Results for crystals that contain tin: volume per atom and band gap

The volume per atom and band gap shown here for 10 crystals that contain tin come from HSE06+D3(BJ) calculations run in the unnamed plane-wave code.

| crystal | volume per atom (Å³) | band gap (eV) |
|---|---|---|
| SnS2 (P6_3/mmc) | 21.6 | 0.8 |
| Sn4TeS7 (Fmm2) | 26.1 | 1.1 |
| Sn3SeS5 (R3) | 22.3 | 2.0 |
| SnS2 (P4_2/nmc) | 24.8 | 2.1 |
| SnS2 (R-3m) | 21.8 | 2.2 |
| SnS2 (CdI2 type) | 21.8 | 2.2 |
| SnAs2H22C16Br6F2 (P-1) | 13.5 | 3.1 |
| SnO2 (CdI2 type) | 13.0 | 3.8 |
| SnH9C3I (P2_1/m) | 13.3 | 5.0 |
| SnF4 (C2/c) | 11.1 | 5.0 |

Crystals with a larger band gap mostly have a smaller volume per atom. Not every pair follows this. For SnS2 (P4_2/nmc), the band gap is larger than for SnS2 (P6_3/mmc) (2.1 eV against 0.8 eV), but the volume per atom is larger (24.8 Å³ against 21.6 Å³). A mean band gap of 1.7 eV is found for the 6 crystals that contain sulfur, against 4.2 eV for the others.